## Calculated linear thermal expansion coefficient at 300 K, heat capacity at 300 K, Debye temperature and minimum optical phonon frequency of crystals that contain nitrogen

For 10 crystals that contain nitrogen, the table gives the linear thermal expansion coefficient at 300 K, heat capacity at 300 K, Debye temperature and minimum optical phonon frequency, all calculated in UPET at the PET-OMAD-S level.

| crystal | linear thermal expansion at 300 K (×10⁻⁶/K) | isobaric heat capacity at 300 K (J/(K·mol of atoms)) | elastic Debye temperature (K) | min. optical phonon at Γ (cm⁻¹) |
|---|---|---|---|---|
| B2PN (P-4m2) | 3.16 | 13.32 | 1224 | 400 |
| Ti4CN3 (Pm-3m) | 6.29 | 17.88 | 906 | 267 |
| Sc2AlN3 (P-3m1) | 7.44 | 18.54 | 891 | 187 |
| Ti3InN4 (Pm-3m) | 5.15 | 19.45 | 706 | 155 |
| InAlN2 (R-3m) | 12.17 | 19.81 | 666 | 190 |
| ScGaN2 (R-3m) | 9.10 | 19.72 | 629 | 147 |
| ScInN2 (P4/mmm) | 10.38 | 20.67 | 609 | 155 |
| TaN (I4_1md) | 5.71 | 19.48 | 536 | 136 |
| Ca3GeN (Pm-3m) | 12.55 | 23.11 | 432 | 116 |
| Lu3InN (Pm-3m) | 9.37 | 23.35 | 296 | 96 |

In most cases, the crystals with a higher Debye temperature also show a higher minimum optical phonon frequency. Not every pair fits. The Debye temperature of Sc2AlN3 is higher than that of InAlN2 (891 K against 666 K), and still the minimum optical phonon frequency of Sc2AlN3 is lower (187 cm⁻¹ against 190 cm⁻¹). Among these, B2PN has the highest Debye temperature (1224 K) and Lu3InN has the lowest Debye temperature (296 K).